# Computed mean nearest-neighbour distance and surface energy, films with (111) faces

Listed below are 13 films with (111) faces with their mean nearest-neighbour distance and surface energy. All values were calculated with MACE-MPA-0, using MACE.

```
crystal       crystal structure    film  mean nearest-neighbour distance (Å)  surface energy (J/m²)
Fe(111)                     bcc  10.6 Å                               2.4306                  2.700
Co(111)                     fcc   6.1 Å                               2.4599                  2.261
Ru(111)                     fcc   4.3 Å                               2.5797                  2.147
MnPt3(111)           Cu3Au type   9.1 Å                               2.7456                  1.675
Ru2P(111)          antifluorite   9.5 Å                               2.3827                  1.669
CoSi2(111)             fluorite   9.2 Å                               2.2982                  1.503
FePd3(111)           Cu3Au type   6.7 Å                               2.7116                  1.396
AuPt3(111)           Cu3Au type   6.9 Å                               2.8008                  1.255
Al(111)                     fcc   9.3 Å                               2.8519                  0.784
IrSn2(111)             fluorite   7.3 Å                               2.7467                  0.723
La3Ga(111)           Cu3Au type   5.7 Å                               3.1217                  0.579
K2S(111)           antifluorite  12.7 Å                               3.2472                  0.187
Cs2SnI6(111)              Fm-3m  13.9 Å                               3.1989                  0.035
```

As a rule, though with exceptions, a crystal with a larger mean nearest-neighbour distance here has a lower surface energy. Not every pair follows the tendency. Co(111) has a larger mean nearest-neighbour distance than CoSi2(111) (2.4599 Å and 2.2982 Å), but its surface energy is higher (2.261 J/m² and 1.503 J/m²). Of the crystals listed, K2S(111) has the largest mean nearest-neighbour distance (3.2472 Å). The smallest belongs to CoSi2(111) (2.2982 Å).